Below are 18 crystals that contain lutetium with their elastic constant C12 and Young's modulus. Each value was calculated in UPET 0.3.1 with PET-OMat-S.

| crystal | structure | C12 (GPa) | Young's modulus (GPa) |
|---|---|---|---|
| Cs2LuAuI6 | P4/mmm | 10.9 | 10 |
| LiLu4ScS8 | F-43m | 48.5 | 52 |
| LuMgAl3In3 | P-4m2 | 32.0 | 53 |
| TbLuTe2 | R-3m | 36.8 | 59 |
| LuSc3N | Pm-3m | 68.0 | 66 |
| LuPd2 | I4/mmm | 107.2 | 69 |
| Lu2BiSb | R-3m | 30.9 | 75 |
| LuScGaAu | F-43m | 71.8 | 76 |
| LuYCo4 | F-43m | 84.5 | 78 |
| Lu2Pd2Si | P4/mbm | 88.0 | 86 |
| Lu5Sn3 | P6_3/mcm | 45.7 | 118 |
| LuCu5 | P6/mmm | 82.7 | 119 |
| LuH2 | fluorite | 64.4 | 144 |
| LuGaIn2O6 | P-6m2 | 151.3 | 149 |
| LuMnRh2 | Heusler | 102.5 | 153 |
| LuScMn2O6 | P-3m1 | 136.6 | 182 |
| Ba2LuNbO6 | Fm-3m | 72.3 | 214 |
| LuSc2N3 | P-3m1 | 94.2 | 341 |

The highest Young's modulus belongs to LuSc2N3 (341 GPa). The lowest Young's modulus belongs to Cs2LuAuI6 (10 GPa). Crystals with a higher elastic constant C12 mostly have a higher Young's modulus as well. There are exceptions. One exception is LuPd2. It has a higher elastic constant C12 than LuH2 (107.2 GPa against 64.4 GPa), but its Young's modulus is lower (69 GPa against 144 GPa).